This table summarizes band gap, formation energy and effective hole mass of 6 crystals of four elements, as computed at the PBE level with CP2K.

\begin{tabular}{lrrr}
\hline
crystal & band gap (eV) & formation energy (eV/atom) & hole mass (mₑ) \\
\hline
GaB2Sb2As (Imm2) & 0.44 & 0.19 & 0.16 \\
LuSc2Al3O9 (Cmmm) & 1.56 & -2.92 & 0.72 \\
Zr2HfTi2O10 (R-3m) & 1.73 & -3.14 & 0.73 \\
Zr2TiPb3O9 (Amm2) & 2.69 & -2.38 & 0.58 \\
Mg2VAlO6 (Cc) & 2.99 & -2.58 & 2.92 \\
LaZrTaO6 (P312) & 4.30 & -3.29 & 2.00 \\
\hline
\end{tabular}

The data show a tendency for band gap to be larger where effective hole mass is larger. Compared with Zr2TiPb3O9, LuSc2Al3O9 has a larger effective hole mass (0.72 mₑ versus 0.58 mₑ) and yet a smaller band gap (1.56 eV versus 2.69 eV).